The following table gives calculated values of substitution energy and change in volume per atom for 9 point defects in crystals that contain platinum. All calculations used rev-vdW-DF2 and were run in VASP.

| crystal | crystal structure | defect | substitution energy (eV) | change in volume (%) |
|---|---|---|---|---|
| ZrPt2Se6 | P-3m1 | V-doped, cell of 36 atoms | 2.420 | −1.9 |
| PtSeS | P3m1 | P-doped, cell of 36 atoms | 0.238 | −1.5 |
| PtSnSe2S2 | P3m1 | P-doped, cell of 24 atoms | 1.457 | −0.2 |
| PtSnSe4 | P-3m1 | Sb-doped, cell of 24 atoms | 0.603 | 0.0 |
| Pt3TeSe5 | P31m | Ag-doped, cell of 27 atoms | 1.190 | 0.4 |
| PdPtTeS | R3m | P-doped, cell of 28 atoms | −0.086 | 0.6 |
| Pt3Se5S | P3m1 | In-doped, cell of 36 atoms | −0.271 | 1.3 |
| PtSn2Se5S | P3m1 | I-doped, cell of 36 atoms | 0.170 | 2.1 |
| PtSn2Se2S4 | P-3m1 | Br-doped, cell of 36 atoms | −0.099 | 2.3 |

Crystals with a higher substitution energy tend to have a smaller change in volume per atom. Compare Ag-doped Pt3TeSe5 and P-doped PtSeS: the substitution energy is 1.190 eV for Ag-doped Pt3TeSe5 and 0.238 eV for P-doped PtSeS, so Ag-doped Pt3TeSe5 has the higher substitution energy. Its change in volume per atom, however, is larger: 0.4 % against −1.5 %. Reading down the substitution energy column, the highest value is that of V-doped ZrPt2Se6, 2.420 eV, and the lowest value is that of In-doped Pt3Se5S, −0.271 eV.

All defects are taken as neutral. Their energies are given for exchange of atoms with the pure elements.